## Table of mean nearest-neighbour distance, lattice parameter b and lattice parameter c for crystals of space group Pnma

Here we list mean nearest-neighbour distance, lattice parameter b and lattice parameter c for 6 crystals of space group Pnma. The calculations used OFR2 and were run in VASP 6.6.1. Mean atomic mass comes from the chemical formula, not from the calculations.

| crystal | mean atomic mass (u) | mean nearest-neighbour distance (Å) | b (Å) | c (Å) |
|---|---|---|---|---|
| ZrTe | 109.41 | 2.8683 | 3.7654 | 6.9418 |
| PtSi | 111.58 | 2.4179 | 3.6076 | 5.9378 |
| NiGe | 65.66 | 2.3203 | 3.4358 | 5.7734 |
| NiSi | 43.39 | 2.2623 | 3.3120 | 5.5827 |
| RuGe | 86.85 | 2.4892 | 3.0595 | 6.4358 |
| CoSi | 43.51 | 2.2598 | 2.9041 | 5.9557 |

Among these crystals, the lattice parameter c of ZrTe is largest, at 6.9418 Å. The lattice parameter c of NiSi is smallest, at 5.5827 Å. Crystals with a larger lattice parameter c mostly have a larger mean nearest-neighbour distance as well. There are exceptions. CoSi is an exception. Its lattice parameter c is larger than that of NiGe (5.9557 Å against 5.7734 Å). Yet its mean nearest-neighbour distance is smaller: 2.2598 Å against 2.3203 Å. For the 3 crystals that contain silicon, the lattice parameter c averages 5.8254 Å. For the remaining crystals it averages 6.3837 Å.